### Bulk modulus, transverse speed of sound and shear modulus for crystals that contain barium

We start from a table of 15 crystals that contain barium. For each one it gives the bulk modulus, transverse speed of sound and shear modulus, as calculated with SevenNet-l3i5 in SevenNet 0.13.0.

```
crystal,structure,bulk modulus (GPa),transverse speed of sound (km/s),shear modulus (GPa)
BaHf2PbO6,P4/mmm,160.14,3.10,87
Ba2HfTiO6,Fm-3m,159.59,3.66,95
BaSrTiSnO6,F-43m,152.10,3.87,90
BaSrTiSnO6,I-4,150.99,3.66,80
Ba3Zr2SnO9,Cmmm,146.92,3.76,89
BaSrTi2O6,R3m,106.41,2.72,40
BaSrLa2Cu2B2O10,P4,101.90,2.51,36
BaYO3,Imma,93.97,2.56,34
Ba4CaO5,I4/m,69.04,2.62,37
BaCuIrAs2,I-4m2,66.48,1.58,21
Ba4SO3,Cmce,50.64,1.99,21
BaTiSnPbO6,Ama2,49.43,2.20,31
Ba8S7O,P-3m1,42.71,2.01,18
BaAl4Si3,P4/mmm,36.34,1.57,8
Ba2AsPBr2,P1,31.48,1.55,10
```

As a rule, the shear modulus and the transverse speed of sound rise together here, although the rule need not hold for every pair. A case that runs against it is Ba2HfTiO6, whose shear modulus of 95 GPa exceeds the 89 GPa of Ba3Zr2SnO9, while its transverse speed of sound of 3.66 km/s is lower than the value for Ba3Zr2SnO9, 3.76 km/s. Looking down the transverse speed of sound column, the largest value belongs to BaSrTiSnO6 (F-43m) (3.87 km/s) and the smallest to Ba2AsPBr2 (1.55 km/s).